# Results for crystals of space group R3m: electron mean free path at 300 K, c-axis Drude plasma energy and c-axis product of resistivity and mean free path

For 10 crystals of space group R3m, the table gives the electron mean free path at 300 K, c-axis Drude plasma energy and c-axis product of resistivity and mean free path as we calculate them with PBEsol, using the unnamed code.

| crystal | electron mean free path at 300 K (nm) | c-axis Drude plasma energy (eV) | c-axis product of resistivity and mean free path (×10⁻¹⁶ Ω m²) |
|---|---|---|---|
| Nb2AlC | 9 | 2.334 | 42.6 |
| TiVCN | 3 | 4.219 | 13.5 |
| TiTaC2 | 7 | 4.616 | 13.0 |
| V2AlC | 8 | 2.182 | 34.3 |
| NbVCN | 2 | 3.979 | 15.0 |
| ZrHfC | 7 | 3.353 | 19.7 |
| Ti2GaN | 7 | 2.710 | 20.0 |
| Ti2AlC | 14 | 1.526 | 84.3 |
| ZrTiC | 7 | 2.872 | 22.3 |
| Ta2AlC | 11 | 2.398 | 47.8 |

In most cases, a higher c-axis Drude plasma energy goes with a smaller c-axis product of resistivity and mean free path. Ta2AlC and V2AlC go against this tendency. The c-axis Drude plasma energy of Ta2AlC is higher (2.398 eV against 2.182 eV), yet its c-axis product of resistivity and mean free path is larger (47.8 ×10⁻¹⁶ Ω m² against 34.3 ×10⁻¹⁶ Ω m²).